## Computed density of states near the Fermi level and volume per atom of some crystals of space group F-43m

Here we compare 12 crystals of space group F-43m by their density of states near the Fermi level and volume per atom. The values are not measured but calculated, with LDA in GPAW.

```
crystal   DOS within 0.2 eV of the Fermi level (states/eV per atom)  volume per atom (Å³)
ZrNi4Cu                                                       0.590                 11.79
ZrZnNi4                                                       0.578                 12.04
Li2GaIr                                                       0.278                 12.68
YCu4Pt                                                        0.590                 13.59
Li2GaAu                                                       0.288                 14.09
TiAgRhRu                                                      1.285                 14.27
Li2InPt                                                       0.344                 15.07
Li2PdSb                                                       0.299                 15.10
LiZnPtSn                                                      0.257                 15.14
ZrGaIr4                                                       0.969                 15.76
LiZnAuSn                                                      0.228                 16.59
ScHfGaAu                                                      1.265                 18.13
```

Knowing the density of states near the Fermi level of a crystal in this table tells us little about its volume per atom. TiAgRhRu and ScHfGaAu have nearly the same density of states near the Fermi level (1.285 states/eV per atom and 1.265 states/eV per atom), but clearly different volume per atom (14.27 Å³ and 18.13 Å³). If we separate the 3 crystals that contain gold from the rest, we find a mean volume per atom of 16.27 Å³ for them and of 13.94 Å³ for the others.